The table below lists the mean nearest-neighbour distance, work function and surface energy of 9 films that contain gallium. I calculate all values with PBEsol in Quantum ESPRESSO.

| crystal | crystal structure | film | mean nearest-neighbour distance (Å) | work function (eV) | surface energy (J/m²) |
|---|---|---|---|---|---|
| GaSb(110) | zinc blende | 6.5 Å | 2.6449 | 4.64 | 0.59 |
| GaInS3(001) | C2/m | 14.0 Å | 2.3406 | 5.62 | 0.70 |
| AlGa2As2N(100) | Imm2 | 5.6 Å | 2.1754 | 4.72 | 0.84 |
| ZnGa4Ni(100) | C2/m | 13.3 Å | 2.4121 | 4.34 | 0.94 |
| MgGaAu2(10-10) | P6_3/mmc | 3.8 Å | 2.6603 | 4.29 | 1.32 |
| TiGaSb(100) | Fdd2 | 6.6 Å | 2.6655 | 4.16 | 1.41 |
| GaAgO2(10-10) | R-3m | 4.3 Å | 1.9675 | 5.56 | 1.88 |
| MnGaNi2(100) | I4/mmm | 5.6 Å | 2.4400 | 4.53 | 2.10 |
| Hf2GaSi(100) | Pmn2_1 | 5.6 Å | 2.5987 | 4.24 | 2.16 |

I see a tendency for the mean nearest-neighbour distance to be smaller in crystals whose work function is larger. Compare GaSb(110) with ZnGa4Ni(100). The work function is 4.64 eV for GaSb(110) and 4.34 eV for ZnGa4Ni(100). The mean nearest-neighbour distance is 2.6449 Å and 2.4121 Å. So GaSb(110) has the larger work function and yet the larger mean nearest-neighbour distance. TiGaSb(100) has the smallest work function, 4.16 eV, and GaInS3(001) the largest, 5.62 eV.